## Results for point defects in crystals that contain nitrogen: distance to the site's neighbours and change in volume per atom

Listed below are 11 point defects in crystals that contain nitrogen together with their distance to the site's neighbours and change in volume per atom, as obtained from calculations with PET-OMAD-S in UPET 0.3.1.

```
crystal  crystal structure                                                                defect  mean distance to neighbours (Å)  change in volume (%)
Hf2InN            P6_3/mmc                                            Nb-doped, cell of 32 atoms                           2.2418                  −0.5
TaNb2N3               Amm2                                             W-doped, cell of 30 atoms                           2.1786                  −0.4
TaWCN                 Pmm2                                                              12.5% Nb                           2.2391                   0.0
Ta4NbN5              P-6m2                                                                  5% C                           2.2090                   0.2
TaMoN2                P3m1                                                               6.25% C                           2.1579                   0.4
TaWN2                P-6m2                                                               5.56% O                           2.2521                   0.4
GaInN2                P3m1                                                               12.5% O                           2.1202                   0.6
HfNbCN                 R3m  Si-doped, +1.5% biaxial strain in the (0001) plane, cell of 28 atoms                           2.4411                   2.1
TiMoN2               P-6m2                                            Sn-doped, cell of 36 atoms                           2.2829                   2.6
TaNb3N4               Imm2                                                              8.33% Bi                           2.4225                   2.8
HfSi2N4               Imma                                                                25% Sb                           2.1069                  12.3
```

The distance to the site's neighbours ranges from 2.1069 Å for HfSi2N4 with 25% Sb to 2.4411 Å for Si-doped HfNbCN. Comparing the columns for change in volume per atom and distance to the site's neighbours reveals no consistent trend. For the rest of the table the mean distance to the site's neighbours is 2.2001 Å, whereas for the 4 crystals that contain niobium it is 2.3128 Å.